The 12 films that contain lead in the table were treated with PBEsol in GPAW 26.7.0, and their surface energy and band gap are given as calculated.

| crystal | crystal structure | film | surface energy (J/m²) | band gap (eV) |
|---|---|---|---|---|
| MoPb2(0001) | P6_422 | 7.6 Å | 0.405 | 0.00 |
| Pb3SeS2(11-20) | P-3m1 | 6.3 Å | 0.617 | 0.00 |
| SnPbOF2(100) | Pmmn | 15.9 Å | 0.275 | 2.34 |
| SiGe3SnPb2C(010) | Amm2 | 16.6 Å | 0.818 | 0.00 |
| NbCoPb(110) | half-Heusler | 4.2 Å | 1.804 | 0.00 |
| RhPb2(101) | I4/mcm | 6.6 Å | 0.734 | 0.00 |
| PbBi(110) | P4/mmm | 4.9 Å | 0.334 | 0.00 |
| Pb3Te2Se(001) | Immm | 6.7 Å | 0.501 | 0.00 |
| Sn2PbSe3(11-20) | P-3m1 | 6.4 Å | 0.546 | 0.00 |
| Zr4AlPb(11-20) | P-6m2 | 10.0 Å | 1.542 | 0.00 |
| Y2Pd2Pb(100) | P4/mbm | 3.9 Å | 1.356 | 0.00 |
| PbF2(001) | Pnma | 3.8 Å | 0.193 | 4.36 |

At the top of the surface energy scale stands NbCoPb(110) with 1.804 J/m², at the bottom PbF2(001) with 0.193 J/m². The band gap broadly decreases as the surface energy increases across the table.